### Computed net spin moments per atom for a set of crystals of space group R-3c that contain oxygen

For 7 crystals of space group R-3c that contain oxygen I computed the net spin moments per atom with r2SCAN in VASP 6.6.1. The table gives the results. The geometries used here had been relaxed with PBE+U in advance. The mean atomic mass is taken from the formula and is not an output of the calculations.

```
crystal    net moment per atom (μB)  mean atomic mass (u)
Ba4CrO6                         0.2                  63.4
Sr3MnPdO6                       0.0                  47.3
Sr3YNiO6                        0.1                  46.0
BaMnC2O6                        0.5                  31.2
Sr3InFeO6                       0.0                  48.1
Sr3CoNiO6                       0.3                  43.3
Cr2Pb3O6                        0.0                  74.7
```

Crystals with a higher mean atomic mass mostly have a smaller net spin moment per atom. An exception to this tendency: Ba4CrO6 has a mean atomic mass of 63.4 u, above the 47.3 u of Sr3MnPdO6, but its net spin moment per atom (0.2 μB) is larger than that of Sr3MnPdO6 (0.0 μB).